Exercise on crystals of space group P4/mmm that contain sulfur: linear thermal expansion coefficient at 300 K, Poisson's ratio, density and entropy at 298 K

We start from 10 crystals of space group P4/mmm that contain sulfur. For each of them the table gives the linear thermal expansion coefficient at 300 K, Poisson's ratio, density and entropy at 298 K, calculated at the PET-OMAD-S level with UPET 0.3.1.

<table>
<tr><th>crystal</th><th>linear thermal expansion at 300 K (×10⁻⁶/K)</th><th>Poisson's ratio</th><th>density (g/cm³)</th><th>entropy at 298 K (J/(K·mol of atoms))</th></tr>
<tr><td>Sr2TeS</td><td>19</td><td>0.257</td><td>4.404</td><td>42</td></tr>
<tr><td>K4SeS</td><td>27</td><td>0.274</td><td>2.127</td><td>42</td></tr>
<tr><td>LaPbS2</td><td>17</td><td>0.380</td><td>6.779</td><td>41</td></tr>
<tr><td>Sr2SeS</td><td>13</td><td>0.249</td><td>4.210</td><td>38</td></tr>
<tr><td>YPbS2</td><td>15</td><td>0.354</td><td>6.490</td><td>38</td></tr>
<tr><td>Ca2TeS</td><td>23</td><td>0.232</td><td>3.691</td><td>37</td></tr>
<tr><td>Na4SeS</td><td>28</td><td>0.248</td><td>2.296</td><td>35</td></tr>
<tr><td>Y2SeS</td><td>10</td><td>0.342</td><td>5.535</td><td>33</td></tr>
<tr><td>LaYS2</td><td>8</td><td>0.343</td><td>5.375</td><td>32</td></tr>
<tr><td>Li4SeS</td><td>28</td><td>0.202</td><td>2.363</td><td>23</td></tr>
</table>

Crystals with a higher density mostly have a higher Poisson's ratio as well, although this is a tendency rather than a strict rule. Compare Ca2TeS with K4SeS. Although Ca2TeS has the higher density of the two (3.691 g/cm³ against 2.127 g/cm³), its Poisson's ratio of 0.232 is lower than the 0.274 of K4SeS. The Poisson's ratio ranges from 0.202 for Li4SeS to 0.380 for LaPbS2.